The table gives the work function, mean nearest-neighbour distance and surface energy of 11 films with (100) faces, all of which I computed at the PBE level using VASP 6.6.1.

| crystal | crystal structure | film | work function (eV) | mean nearest-neighbour distance (Å) | surface energy (J/m²) |
|---|---|---|---|---|---|
| NiPtSi2(100) | Pmn2_1 | 5.3 Å | 4.7 | 2.3070 | 1.543 |
| HfCoNiSi2(100) | I-4m2 | 5.6 Å | 4.6 | 2.3341 | 2.336 |
| IrSi(100) | Pnma | 5.6 Å | 5.1 | 2.3617 | 2.474 |
| Fe2CoNi3(100) | C2 | 4.1 Å | 4.9 | 2.3996 | 1.990 |
| Al4CuIr(100) | I422 | 12.2 Å | 4.2 | 2.5095 | 1.482 |
| PdGe(100) | Pnma | 11.7 Å | 4.6 | 2.5243 | 1.260 |
| NbW2Si6(100) | C2/m | 8.0 Å | 4.3 | 2.5620 | 2.175 |
| PdBiSb(100) | P-1 | 8.0 Å | 4.5 | 2.7343 | 0.556 |
| YPd2Sb2(100) | P4/nmm | 8.9 Å | 4.1 | 2.7428 | 0.576 |
| MgAgSb(100) | P4/nmm | 6.7 Å | 4.3 | 2.7609 | 0.476 |
| Hf4CuAu(100) | C2/m | 5.7 Å | 3.8 | 2.7945 | 2.609 |

- Across the table, the mean nearest-neighbour distance and the work function broadly move in opposite directions.
- An exception is found for PdBiSb(100) and Al4CuIr(100): the mean nearest-neighbour distance of PdBiSb(100) is larger (2.7343 Å against 2.5095 Å), yet its work function is larger (4.5 eV against 4.2 eV).
- I find the largest work function for IrSi(100) and the smallest for Hf4CuAu(100), at 5.1 eV and 3.8 eV respectively.